### Calculated maximum atomic spin moment and maximum gap near the Fermi level for point defects in crystals that contain tellurium

For 10 point defects in crystals that contain tellurium we calculated the maximum atomic spin moment and maximum gap near the Fermi level with HSE06+D3(BJ) in VASP, and the table collects the results. We took the structures as relaxed with PBEsol and did not relax them again.

```json
[
  {"crystal": "Ba2GeTe2Se2", "crystal structure": "P2_1/m", "defect": "Bi-doped, cell of 28 atoms", "max. spin moment of an atom (μB)": 0.5, "max. gap near the Fermi level (eV)": 0.786},
  {"crystal": "K4SnTe4", "crystal structure": "P-43m", "defect": "Sn vacancy, cell of 35 atoms", "max. spin moment of an atom (μB)": 0.4, "max. gap near the Fermi level (eV)": 0.998},
  {"crystal": "MgZnTe2", "crystal structure": "P-4m2", "defect": "6.25% Sb", "max. spin moment of an atom (μB)": 0.3, "max. gap near the Fermi level (eV)": 1.394},
  {"crystal": "MgCdTe2", "crystal structure": "P3m1", "defect": "Sb-doped, +1.6% biaxial strain in the (0001) plane, cell of 36 atoms", "max. spin moment of an atom (μB)": 0.2, "max. gap near the Fermi level (eV)": 1.542},
  {"crystal": "ZnCdTe2", "crystal structure": "P-4m2", "defect": "Cd vacancy, cell of 31 atoms", "max. spin moment of an atom (μB)": 0.2, "max. gap near the Fermi level (eV)": 1.477},
  {"crystal": "Ga2In2TeSe3", "crystal structure": "–", "defect": "8.33% As, sheet", "max. spin moment of an atom (μB)": 0.2, "max. gap near the Fermi level (eV)": 1.617},
  {"crystal": "LaMg2Te3F", "crystal structure": "P-6m2", "defect": "F vacancy, +1.6% biaxial strain in the (0001) plane, cell of 27 atoms", "max. spin moment of an atom (μB)": 0.1, "max. gap near the Fermi level (eV)": 0.927},
  {"crystal": "InTe", "crystal structure": "–", "defect": "In vacancy, sheet, cell of 35 atoms", "max. spin moment of an atom (μB)": 0.1, "max. gap near the Fermi level (eV)": 1.219},
  {"crystal": "AlCuTe2", "crystal structure": "P3m1", "defect": "5.56% Cl", "max. spin moment of an atom (μB)": 0.1, "max. gap near the Fermi level (eV)": 0.536},
  {"crystal": "Mg4TeSe3", "crystal structure": "P-43m", "defect": "Cl-doped, cell of 32 atoms", "max. spin moment of an atom (μB)": 0.0, "max. gap near the Fermi level (eV)": 2.216}
]
```

Sorting by maximum atomic spin moment tells you little about the maximum gap near the Fermi level. The two don't follow each other in any obvious way in this set. For the 4 crystals that contain magnesium, the maximum gap near the Fermi level averages 1.520 eV, compared with 1.106 eV for the remaining ones. If you scan the maximum gap near the Fermi level column, the top value belongs to Cl-doped Mg4TeSe3 with 2.216 eV and the bottom value to AlCuTe2 with 5.56% Cl with 0.536 eV.